## Results for point defects in crystals that contain selenium: defect formation energy and maximum gap near the Fermi level

This entry records defect formation energy and maximum gap near the Fermi level of 9 point defects in crystals that contain selenium. The values were calculated with PBE+D3(BJ), using GPAW 26.7.0.

```
crystal     crystal structure                                                                                         defect  defect formation energy (eV)  max. gap near the Fermi level (eV)
Mo2Se3S                  P3m1                                                     Se vacancy (site 2 of 3), cell of 23 atoms                          3.03                                 0.2
Ga2SeS                    R3m                                                                    S vacancy, cell of 51 atoms                          3.22                                 0.7
Mo2TeSeS2                P3m1       Se-on-S antisite (site 1 of 2), −3% biaxial strain in the (0001) plane, cell of 24 atoms                          0.57                                 0.5
Sn2SeS3                    Cm  Sn vacancy (next to 5 S and 1 Se), +0.75% biaxial strain in the (100) plane, cell of 35 atoms                          3.57                                 0.6
HfSeS                    P3m1                   Se-on-S antisite, +1.5% biaxial strain in the (0001) plane, cell of 27 atoms                          0.54                                 0.6
Ga8Se7S                  P3m1                                                     Se vacancy (site 2 of 7), cell of 47 atoms                          2.77                                 0.4
WSeS                    P-3m1                                                     Se vacancy (site 2 of 2), cell of 35 atoms                          2.84                                 0.8
HfSnSe2S2                P3m1                                              Se-on-S antisite (next to 3 Sn), cell of 24 atoms                          0.27                                 0.6
Ga3InSe2S2               P3m1                                                             S-on-In antisite, cell of 32 atoms                          2.27                                 0.6
```

In this set, maximum gap near the Fermi level and defect formation energy appeared unrelated. The largest maximum gap near the Fermi level was found for the Se vacancy in WSeS, at 0.8 eV. The smallest maximum gap near the Fermi level was that of the Se vacancy in Mo2Se3S, at 0.2 eV. Only neutral defects were considered. Their energies assume exchange of atoms with the pure elements.